We used MACE with MACE-MPA-0 to calculate the Debye temperature, volume per atom and maximum zone-centre phonon frequency without LO shift of 18 crystals that contain hafnium. The table shows the values.

<table>
<tr><th>crystal</th><th>elastic Debye temperature (K)</th><th>volume per atom (Å³)</th><th>max. phonon at Γ, no LO shift (cm⁻¹)</th></tr>
<tr><td>HfTiWC (P-6m2)</td><td>302.4</td><td>15.0</td><td>480.77</td></tr>
<tr><td>ZrHfSiGeS8 (I-4)</td><td>334.1</td><td>19.0</td><td>390.04</td></tr>
<tr><td>Hf3MoN2 (Imm2)</td><td>350.4</td><td>14.8</td><td>527.07</td></tr>
<tr><td>HfNbSiC (R3m)</td><td>373.4</td><td>15.0</td><td>497.38</td></tr>
<tr><td>HfNbN (P3m1)</td><td>375.1</td><td>14.5</td><td>532.14</td></tr>
<tr><td>CaHfTa2O8 (P2)</td><td>382.9</td><td>12.7</td><td>813.38</td></tr>
<tr><td>CaHfSi2 (Amm2)</td><td>398.8</td><td>19.3</td><td>347.84</td></tr>
<tr><td>Hf5B4C (R-3m)</td><td>407.1</td><td>14.0</td><td>504.20</td></tr>
<tr><td>HfGa4O8 (C2/m)</td><td>461.1</td><td>12.2</td><td>749.34</td></tr>
<tr><td>Hf2SiN4 (Imma)</td><td>475.9</td><td>11.6</td><td>764.82</td></tr>
<tr><td>Sr2HfTiO6 (Amm2)</td><td>497.6</td><td>13.4</td><td>777.70</td></tr>
<tr><td>Sr2HfSnO6 (P4/m)</td><td>498.6</td><td>13.8</td><td>722.38</td></tr>
<tr><td>Hf2SiGeO8 (Pm)</td><td>573.4</td><td>10.7</td><td>815.14</td></tr>
<tr><td>HfTa3C4 (Pm-3m)</td><td>593.5</td><td>11.5</td><td>624.19</td></tr>
<tr><td>HfTaNb4N6 (P3m1)</td><td>601.2</td><td>11.0</td><td>547.14</td></tr>
<tr><td>HfTi2N3 (I4/mmm)</td><td>625.0</td><td>10.4</td><td>561.14</td></tr>
<tr><td>Hf2Nb3C5 (R-3m)</td><td>634.1</td><td>11.8</td><td>659.11</td></tr>
<tr><td>HfTi2C3 (I4/mmm)</td><td>733.7</td><td>11.1</td><td>662.99</td></tr>
</table>

The Debye temperature tends to fall as the volume per atom rises. An exception is CaHfSi2. Its volume per atom is larger than that of Hf3MoN2 (19.3 Å³ against 14.8 Å³), but its Debye temperature is higher: 398.8 K against 350.4 K. HfTi2C3 has the highest Debye temperature, at 733.7 K, and HfTiWC the lowest, at 302.4 K.